Computed electron affinity, band gap and ionisation energy of selected films with (100) faces that contain oxygen

Here we collect calculated electron affinity, band gap and ionisation energy for 8 films with (100) faces that contain oxygen. The calculations used PBEsol and were run in GPAW. Before these calculations, the structures were relaxed with a different method, PBE.

| crystal | crystal structure | film | electron affinity (eV) | band gap (eV) | ionisation energy (eV) |
|---|---|---|---|---|---|
| TiO2(100) | C2/m | 11.7 Å | 4.763 | 2.79 | 7.6 |
| ZrO2(100) | Pca2_1 | 10.6 Å | 3.449 | 3.69 | 7.1 |
| CsClO3(100) | Pmn2_1 | 16.4 Å | 1.038 | 5.22 | 6.3 |
| ZrHfO4(100) | I-4m2 | 6.0 Å | 2.945 | 3.56 | 6.5 |
| CdSO4(100) | Pmn2_1 | 6.6 Å | 4.801 | 2.68 | 7.5 |
| GeSnO4(100) | Cmmm | 9.8 Å | 7.264 | 0.51 | 7.8 |
| TiSnO4(100) | Cmmm | 10.0 Å | 6.730 | 0.82 | 7.5 |
| Al2O3(100) | C2/m | 11.6 Å | 2.722 | 4.27 | 7.0 |

The band gap is largest for CsClO3(100) (5.22 eV) and smallest for GeSnO4(100) (0.51 eV). Crystals with a larger band gap mostly have a smaller electron affinity, though this is a tendency and not a strict rule. Compare ZrO2(100) with ZrHfO4(100). Although ZrO2(100) has the larger band gap (3.69 eV versus 3.56 eV), its electron affinity of 3.449 eV is larger than the 2.945 eV of ZrHfO4(100).